Given below are mean nearest-neighbour distance, density and formation energy of 10 crystals of space group P4_2/mcm, as calculated with MACE-MPA-0 using MACE. The mean atomic mass is given by the chemical formula alone and was not calculated.

| crystal | mean nearest-neighbour distance (Å) | mean atomic mass (u) | density (g/cm³) | formation energy (eV/atom) |
|---|---|---|---|---|
| Sc2O3 | 2.10 | 27.58 | 3.395 | -3.2763 |
| SrCaRu2O6 | 2.10 | 42.58 | 5.789 | -1.9094 |
| Y2O3 | 2.26 | 45.16 | 4.565 | -3.3818 |
| LaAl2BiO6 | 2.04 | 49.78 | 7.399 | -2.8240 |
| Sb2O3 | 2.29 | 58.30 | 6.320 | -1.2161 |
| BaSrHf2O6 | 2.23 | 67.79 | 7.785 | -3.5274 |
| SrHf2PbO6 | 2.20 | 74.78 | 8.823 | -3.1374 |
| Bi2O3 | 2.37 | 93.19 | 8.729 | -1.2561 |
| GaInTeSe | 2.76 | 97.78 | 5.483 | -0.4056 |
| FeGePb | 2.71 | 111.89 | 9.979 | 0.2952 |

A tendency is seen: as the density rises, the mean atomic mass mostly rises with it. Compare LaAl2BiO6 (density 7.399 g/cm³, mean atomic mass 49.78 u) with GaInTeSe (density 5.483 g/cm³, mean atomic mass 97.78 u). LaAl2BiO6 has the higher density, yet the lower mean atomic mass. The density of GaInTeSe is below that of LaAl2BiO6 in spite of heavier atoms. This follows from the larger volume per atom of GaInTeSe, 29.6 Å³ against 11.2 Å³, since density equals mean atomic mass divided by volume per atom.